C-axis thermal expansion coefficient at 300 K and elastic constant C33 calculated for crystals of two elements

We calculated the c-axis thermal expansion coefficient at 300 K and elastic constant C33 of 9 crystals of two elements with PBEsol, using VASP 6.6.1, and collect the results in the table below.

| crystal | c-axis thermal expansion coefficient at 300 K (×10⁻⁶/K) | C33 (GPa) |
|---|---|---|
| Si2Ge (P3m1) | 3.6 | 181.17 |
| AgPt (P-3m1) | 12.9 | 293.43 |
| BePd2 (I4/mmm) | 9.4 | 290.68 |
| CdSe (wurtzite) | 2.5 | 82.64 |
| Ag2F (CdI2 type) | 11.6 | 231.61 |
| TaGa3 (I4/mmm) | 12.2 | 264.63 |
| MgPt (WC type) | 2.7 | 249.70 |
| InO (I4/mmm) | 2.8 | 168.69 |
| TaN (I4_1md) | 4.0 | 707.19 |

The highest elastic constant C33 in the table belongs to TaN (707.19 GPa) and the lowest elastic constant C33 to CdSe (82.64 GPa). A higher elastic constant C33 is, for most of the crystals, accompanied by a larger c-axis thermal expansion coefficient at 300 K. For TaN and TaGa3 the trend is reversed: TaN has the higher elastic constant C33 of the two (707.19 GPa against 264.63 GPa), while its c-axis thermal expansion coefficient at 300 K is smaller (4.0 ×10⁻⁶/K against 12.2 ×10⁻⁶/K).